**Crystals of space group I4mm: calculated elastic constant C33, shear modulus, elastic constant C12 and minimum optical phonon frequency**

I ran PET-OMat-S calculations in UPET for 16 crystals of space group I4mm, and the table below gives the elastic constant C33, shear modulus, elastic constant C12 and minimum optical phonon frequency that came out of them.

| crystal | C33 (GPa) | shear modulus (GPa) | C12 (GPa) | min. optical phonon at Γ (cm⁻¹) |
|---|---|---|---|---|
| HfTiCu2Ge2 | 239 | 68.9 | 110.5 | 94.27 |
| Al3NiRu | 258 | 89.8 | 127.1 | 151.37 |
| Al6CuRuMo | 137 | 27.0 | 101.2 | 76.10 |
| CoW2Si3Ge3 | 374 | 72.0 | 127.7 | 59.60 |
| TiCoNiSi6 | 214 | 69.9 | 78.3 | 138.39 |
| SrPtSn3 | 86 | 17.2 | 46.1 | 50.29 |
| BaNi2AsP | 89 | 28.8 | 22.9 | 48.24 |
| NiRhRu | 318 | 130.6 | 114.9 | 164.68 |
| CaFe2AsP | 78 | 61.5 | 63.0 | 172.98 |
| VWSi | 385 | 83.9 | 152.5 | 193.59 |
| Fe2Ni2Ru | 224 | 82.2 | 77.6 | 107.52 |
| Fe2NiRu2 | 149 | 62.9 | 32.0 | 104.21 |
| Ni4Pd3SiGe4 | 241 | 15.1 | 108.0 | 59.10 |
| HfPdBi | 98 | 19.6 | 85.8 | 47.51 |
| NiCu3Ru | 209 | 59.8 | 136.6 | 91.67 |
| EuGaNi2Si | 116 | 32.3 | 45.8 | 101.32 |

VWSi comes out with the highest minimum optical phonon frequency in the table (193.59 cm⁻¹), and HfPdBi with the lowest minimum optical phonon frequency (47.51 cm⁻¹). The minimum optical phonon frequency and the shear modulus broadly go together here, so that a higher minimum optical phonon frequency usually comes with a higher shear modulus. Not every pair fits, though. CaFe2AsP has a minimum optical phonon frequency of 172.98 cm⁻¹ and CoW2Si3Ge3 one of 59.60 cm⁻¹, so CaFe2AsP is the one with the higher minimum optical phonon frequency, and still its shear modulus of 61.5 GPa is lower than the 72.0 GPa of CoW2Si3Ge3. With a minimum optical phonon frequency of 59.60 cm⁻¹, CoW2Si3Ge3 is almost level with Ni4Pd3SiGe4 at 59.10 cm⁻¹, but the shear modulus is 72.0 GPa for CoW2Si3Ge3 and 15.1 GPa for Ni4Pd3SiGe4.